# Results for point defects in crystals that contain oxygen: gap between filled and empty levels and distance to the site's neighbours

Calculations with r2SCAN in the unnamed plane-wave code yield the gap between filled and empty levels and distance to the site's neighbours of 11 point defects in crystals that contain oxygen, which the table collects.

```
crystal    crystal structure                      defect  gap between filled and empty levels (eV)  mean distance to neighbours (Å)
Ga2O3                   C2/m   N-doped, cell of 30 atoms                                     2.126                           1.9369
BaSnO3      cubic perovskite                     4.17% S                                     0.913                           2.3133
Zr3TiO8                P-43m  Bi-doped, cell of 48 atoms                                     0.572                           2.0979
Sc2O3                   C2/m  Ti-doped, cell of 45 atoms                                     0.564                           2.0833
Ge2SnO6                 C2/c  Bi-doped, cell of 36 atoms                                     0.323                           2.2466
YCuO2                   R-3m  Cd-doped, cell of 28 atoms                                     0.066                           2.1958
SnSiO4                  Cmmm  In-doped, cell of 48 atoms                                     0.000                           2.0979
NaLiNb2O6                 R3   H-doped, cell of 40 atoms                                     0.000                           2.1882
Na3VO4                 I-42m  Sn-doped, cell of 32 atoms                                     0.000                           1.9539
BaCu3O4                 Cmmm                    16.7% Li                                     0.000                           1.9829
AlGaIn2O6              P-6m2  Zr-doped, cell of 30 atoms                                     0.000                           2.1484
```

The distance to the site's neighbours ranges from 1.9369 Å for N-doped Ga2O3 to 2.3133 Å for BaSnO3 with 4.17% S. Between distance to the site's neighbours and gap between filled and empty levels, the values in the table reveal no clear connection. The 3 crystals that contain tin have a mean distance to the site's neighbours of 2.2193 Å, the others one of 2.0734 Å.